**Calculated work function and density of states near the Fermi level of films with (110) faces**

The table lists 11 films with (110) faces. For each, it gives the work function and density of states near the Fermi level. The values were calculated with r2SCAN in GPAW. A prior relaxation with PBEsol supplied the crystal structures.

| crystal | crystal structure | film | work function (eV) | DOS within 0.2 eV of the Fermi level (states/eV per atom) |
|---|---|---|---|---|
| CuIr(110) | P4/mmm | 11.3 Å | 5.2 | 1.627 |
| HfW(110) | CsCl type | 14.0 Å | 4.4 | 1.368 |
| Ti2AlGa(110) | Pmmm | 9.2 Å | 4.4 | 0.974 |
| Ti2HgSn(110) | Pmmm | 9.7 Å | 4.3 | 0.910 |
| AlNiCuRh(110) | Pmm2 | 8.6 Å | 4.9 | 0.809 |
| W(110) | bcc | 8.9 Å | 4.9 | 0.671 |
| ScNbGa2(110) | – | 8 Å, Nb at the surface | 3.8 | 0.612 |
| TaW(110) | – | 9 Å, Ta at the surface | 4.8 | 0.568 |
| Al(110) | fcc | 14.2 Å | 4.2 | 0.387 |
| AlCu(110) | P4/mmm | 4.0 Å | 4.5 | 0.328 |
| InP(110) | – | 8 Å, In at the surface | 4.9 | 0.271 |

CuIr(110) had the largest work function in the table, 5.2 eV. ScNbGa2(110) had the smallest, 3.8 eV. In these crystals, the density of states near the Fermi level did not follow the work function in any clear way. The mean work function was 4.9 eV for the 3 crystals that contain copper. It was 4.5 eV for all other crystals.